Crystals of three elements and their calculated elastic constant C33, elastic constant C11, bulk modulus and transverse speed of sound

Using CP2K 2026.2 at the LDA level, the elastic constant C33, elastic constant C11, bulk modulus and transverse speed of sound were computed for 9 crystals of three elements, and the table below reports them.

| crystal | structure | C33 (GPa) | C11 (GPa) | bulk modulus (GPa) | transverse speed of sound (km/s) |
|---|---|---|---|---|---|
| Ga7AsP6 | R3m | 180 | 169.68 | 87.4 | 3.5 |
| Ge4TeSe3 | R3m | 58 | 114.98 | 49.6 | 2.4 |
| Al2PN | R3m | 280 | 191.19 | 115.3 | 4.6 |
| Cd3SeS2 | I-4m2 | 74 | 91.40 | 61.5 | 1.8 |
| ZnNiSn2 | P-3m1 | 182 | 145.93 | 95.5 | 2.3 |
| Si4Ge5Sn | I-4 | 136 | 145.01 | 79.0 | 3.5 |
| Si5Ge3Sn2 | R3m | 145 | 115.99 | 71.6 | 2.9 |
| ZnCd2S3 | P3m1 | 123 | 100.43 | 69.0 | 2.1 |
| Cd2TeSe | P3m1 | 82 | 70.28 | 49.4 | 1.6 |

In general, a higher elastic constant C33 goes along with a higher bulk modulus in these crystals, with some exceptions. The comparison between Si5Ge3Sn2 and Si4Ge5Sn departs from this pattern, since Si5Ge3Sn2 has the higher elastic constant C33, 145 GPa against 136 GPa, while its bulk modulus is lower, 71.6 GPa against 79.0 GPa. Looking at the elastic constant C33 column, Al2PN stands at the top with 280 GPa, whereas Ge4TeSe3, at 58 GPa, has the lowest elastic constant C33 of the table. For the 3 entries that contain selenium, the elastic constant C33 averages 71 GPa, compared with 174 GPa for all other entries.